# Calculated density, volume per atom and band gap of crystals that contain oxygen

Calculated with PBEsol in Quantum ESPRESSO, the density, volume per atom and band gap of 15 crystals that contain oxygen are summarized in the following table. Unlike the other columns, the mean atomic mass is obtained from the formula rather than from the calculations.

| crystal | structure | density (g/cm³) | mean atomic mass (u) | volume per atom (Å³) | band gap (eV) |
|---|---|---|---|---|---|
| MgO | Pm-3n | 2.30 | 20 | 14.6 | 2.9 |
| K3VO4 | I-42m | 2.44 | 29 | 19.7 | 3.8 |
| CaSO4 | Cmcm | 2.98 | 23 | 12.6 | 6.1 |
| MgZnSiO4 | I2_12_12_1 | 3.82 | 26 | 11.3 | 3.4 |
| BaLi2O2 | I4_1/amd | 3.90 | 37 | 15.6 | 2.8 |
| KScTi2O6 | I-42m | 4.23 | 28 | 10.8 | 2.1 |
| GaO | Immm | 5.31 | 43 | 13.4 | 1.8 |
| KSrNbPO6 | F-43m | 5.36 | 35 | 10.7 | 0.0 |
| Cr2NiO4 | spinel | 5.43 | 32 | 9.9 | 0.0 |
| GeSnO4 | I-4m2 | 5.81 | 43 | 12.2 | 1.3 |
| La3YFe4O12 | Im-3m | 7.00 | 46 | 10.9 | 0.0 |
| LiTlO2 | I4_1/amd | 8.47 | 61 | 11.9 | 0.4 |
| Ru2SiO | P-6m2 | 8.74 | 62 | 11.7 | 0.0 |
| HfNb2Pb3O9 | Cmmm | 9.32 | 75 | 13.4 | 0.0 |
| ZrHf2Pb3O9 | Amm2 | 9.42 | 81 | 14.3 | 2.6 |

Crystals with a larger band gap tend to have a lower density. For ZrHf2Pb3O9 and KSrNbPO6, the trend does not hold: the band gap is 2.6 eV for ZrHf2Pb3O9 and 0.0 eV for KSrNbPO6, whereas the density is 9.42 g/cm³ and 5.36 g/cm³, respectively, so the density of ZrHf2Pb3O9 is higher.